Here are 7 point defects in crystals that contain carbon. We calculated their density of states near the Fermi level and defect formation energy with PBEsol, using VASP.

```
crystal	crystal structure	defect	DOS within 0.4 eV of the Fermi level (states/eV per atom)	defect formation energy (eV)
YC6	P6_3/mmc	Y vacancy, cell of 41 atoms	0.21	0.298
Hf2TaC3	Immm	C vacancy (site 1 of 2), cell of 29 atoms	0.22	1.079
Ta4C3	R3m	Ta vacancy (site 4 of 4), cell of 27 atoms	0.39	4.479
Nb2CS	P6_3/mmc	C interstitial, cell of 33 atoms	0.40	3.568
Ta2WMoC4	Amm2	W-on-Ta antisite (site 1 of 2), cell of 24 atoms	0.48	0.021
Ti2Mo2C3	R3m	Mo-on-Ti antisite (site 2 of 2), cell of 28 atoms	0.49	0.904
Nb2CN	Pmm2	N vacancy, cell of 31 atoms	0.50	3.647
```

What about the defect formation energy and the density of states near the Fermi level? In this table I don't see a clear link between them. For the density of states near the Fermi level, the two ends are the N vacancy in Nb2CN at 0.50 states/eV per atom and the Y vacancy in YC6 at 0.21 states/eV per atom.